# Computed bulk modulus and degree of spin polarisation near the Fermi level of crystals of the Cu3Au type

Each row is one of 6 crystals of the Cu3Au type. The columns hold bulk modulus and degree of spin polarisation near the Fermi level. The values come from LDA calculations run in VASP 6.6.1.

| crystal | bulk modulus (GPa) | degree of spin polarisation (%) |
|---|---|---|
| LiFe3 | 175.74 | 1.3 |
| FeNi3 | 248.46 | 62.0 |
| Fe3Ag | 151.66 | 2.2 |
| Ni3Pd | 239.80 | 71.8 |
| FeCo3 | 187.22 | 26.5 |
| ZnFe3 | 204.03 | 26.3 |

The bulk modulus ranges from 151.66 GPa for Fe3Ag to 248.46 GPa for FeNi3. The degrees of spin polarisation near the Fermi level mostly follow the bulk moduli. A crystal with a higher bulk modulus usually has a higher degree of spin polarisation near the Fermi level. LiFe3 and Fe3Ag run against this tendency. The bulk modulus of LiFe3 is higher, at 175.74 GPa against 151.66 GPa. Yet its degree of spin polarisation near the Fermi level is lower, at 1.3 % against 2.2 %.